Table of computed band gaps for crystals of space group R3

Below we give the band gaps for 10 crystals of space group R3, as calculated with WC in FLEUR MaX-R8.1. The geometries stem from an earlier relaxation at the r2SCAN level. We derive the mean atomic mass from each formula, independently of the calculations.

| crystal | band gap (eV) | mean atomic mass (u) |
|---|---|---|
| Nb3AlPtW3 | 0.000 | 131.54 |
| Nb3AlPtMo3 | 0.000 | 98.58 |
| MgBe4Au3 | 0.000 | 81.41 |
| InCuSn2O6 | 0.000 | 51.18 |
| Al2GaInS6 | 1.523 | 43.09 |
| TiZn2SnO6 | 2.612 | 39.33 |
| AlGa5N6 | 2.208 | 38.30 |
| MgTiZnSnO6 | 2.822 | 35.23 |
| Sc2AlInO6 | 3.858 | 32.77 |
| SrCaTi2O6 | 3.629 | 31.94 |

For the 3 entries that contain titanium, the average band gap comes to 3.021 eV, while the remaining entries average 1.084 eV. A higher mean atomic mass mostly goes with a smaller band gap in this set. Compared with AlGa5N6, TiZn2SnO6 has a higher mean atomic mass (39.33 u against 38.30 u), yet a larger band gap (2.612 eV against 2.208 eV), contrary to the trend.